Using GPAW with WC, we obtained the Fermi velocity and density of states near the Fermi level of 9 crystals that contain aluminium, listed in the table below. The crystal structures were relaxed beforehand, with PBEsol. The mean atomic mass comes straight from the formula. It is not an output of the calculations.

| crystal | mean atomic mass (u) | mean Fermi velocity (×10⁵ m/s) | DOS within 0.2 eV of the Fermi level (states/eV per atom) |
|---|---|---|---|
| AlGaAu (half-Heusler) | 97.9 | 12.025 | 0.3 |
| AlCuRu (I4mm) | 63.9 | 2.947 | 1.0 |
| AlCoCu2 (P4mm) | 53.3 | 3.463 | 0.5 |
| AlCo2Cu (P4/mmm) | 52.1 | 1.923 | 1.2 |
| Al2NiCu (P4/mmm) | 44.1 | 8.905 | 0.2 |
| MnAl2Cu (P4/mmm) | 43.1 | 4.301 | 0.5 |
| ScAl (CsCl type) | 36.0 | 4.413 | 0.4 |
| Al3Co (P4/mmm) | 35.0 | 5.751 | 0.5 |
| AlBAsN (Pmm2) | 31.7 | 8.198 | 0.2 |

The mean density of states near the Fermi level is 0.7 states/eV per atom for the 5 crystals that contain copper. It is 0.3 states/eV per atom for the others in the table. A rough rule holds in this set. A higher Fermi velocity tends to come with a lower density of states near the Fermi level. Treat it as a tendency only. Here is a case that breaks the rule. AlGaAu has a Fermi velocity of 12.025 ×10⁵ m/s, AlBAsN one of 8.198 ×10⁵ m/s. So the Fermi velocity is higher for AlGaAu. Its density of states near the Fermi level is 0.3 states/eV per atom, though, and that is higher than 0.2 states/eV per atom for AlBAsN.